Minimum direct gap, ionisation energy and electron affinity in a set of films with (11-20) faces

The table below lists the minimum direct gap, ionisation energy and electron affinity of 12 films with (11-20) faces, and every value in it was calculated with r2SCAN+D3(BJ) in VASP. For these calculations we started from crystal structures that had been relaxed with PBEsol.

```json
[
  {"crystal": "Zn2TeS(11-20)", "crystal structure": "P3m1", "film": "8.1 Å", "minimum direct gap (eV)": 2.481, "ionisation energy (eV)": 5.714, "electron affinity (eV)": 3.23},
  {"crystal": "CdO(11-20)", "crystal structure": "wurtzite", "film": "7.3 Å", "minimum direct gap (eV)": 1.043, "ionisation energy (eV)": 6.108, "electron affinity (eV)": 5.10},
  {"crystal": "Na2Li2TeSe(11-20)", "crystal structure": "R3m", "film": "9.4 Å", "minimum direct gap (eV)": 2.828, "ionisation energy (eV)": 4.645, "electron affinity (eV)": 1.82},
  {"crystal": "InCuO2(11-20)", "crystal structure": "P6_3/mmc", "film": "5.0 Å", "minimum direct gap (eV)": 0.491, "ionisation energy (eV)": 4.584, "electron affinity (eV)": 4.11},
  {"crystal": "Al4C3(11-20)", "crystal structure": "R-3m", "film": "6.7 Å", "minimum direct gap (eV)": 1.940, "ionisation energy (eV)": 4.894, "electron affinity (eV)": 3.19},
  {"crystal": "CdHgTeS(11-20)", "crystal structure": "P3m1", "film": "4.4 Å", "minimum direct gap (eV)": 2.162, "ionisation energy (eV)": 5.772, "electron affinity (eV)": 3.61},
  {"crystal": "SiGeSn2(11-20)", "crystal structure": "R3m", "film": "8.6 Å, H-capped", "minimum direct gap (eV)": 1.348, "ionisation energy (eV)": 4.664, "electron affinity (eV)": 3.44},
  {"crystal": "AlInAsP(11-20)", "crystal structure": "P3m1", "film": "8.2 Å", "minimum direct gap (eV)": 2.131, "ionisation energy (eV)": 5.716, "electron affinity (eV)": 3.73},
  {"crystal": "Ga3In2As5(11-20)", "crystal structure": "R3m", "film": "6.2 Å", "minimum direct gap (eV)": 0.852, "ionisation energy (eV)": 5.185, "electron affinity (eV)": 4.65},
  {"crystal": "Al3GaSb4(11-20)", "crystal structure": "R3m", "film": "4.4 Å", "minimum direct gap (eV)": 1.710, "ionisation energy (eV)": 5.261, "electron affinity (eV)": 3.71},
  {"crystal": "AlAs(11-20)", "crystal structure": "wurtzite", "film": "8.0 Å", "minimum direct gap (eV)": 1.992, "ionisation energy (eV)": 5.812, "electron affinity (eV)": 3.82},
  {"crystal": "Si2PbC3(11-20)", "crystal structure": "P3m1", "film": "9.9 Å", "minimum direct gap (eV)": 0.604, "ionisation energy (eV)": 4.333, "electron affinity (eV)": 3.77}
]
```

Reading down the column, we find that the electron affinity is largest for CdO(11-20), at 5.10 eV, and smallest for Na2Li2TeSe(11-20), at 1.82 eV. In most cases, the crystal with the larger electron affinity of a pair is also the one whose minimum direct gap is smaller, so one property tends to fall as the other rises.

An exception can be found in CdHgTeS(11-20) and Al4C3(11-20). With 3.61 eV, CdHgTeS(11-20) has a larger electron affinity than Al4C3(11-20) with 3.19 eV, yet its minimum direct gap (2.162 eV) is larger than the minimum direct gap of Al4C3(11-20) (1.940 eV). The tendency also fails for AlInAsP(11-20) compared with SiGeSn2(11-20). Here AlInAsP(11-20) is the crystal with the larger electron affinity (3.73 eV versus 3.44 eV), and still its minimum direct gap is larger, since it comes to 2.131 eV, whereas SiGeSn2(11-20) has 1.348 eV. Among the crystals listed, 3 contain tellurium. Their electron affinity averages 2.89 eV, compared with 3.95 eV for the others.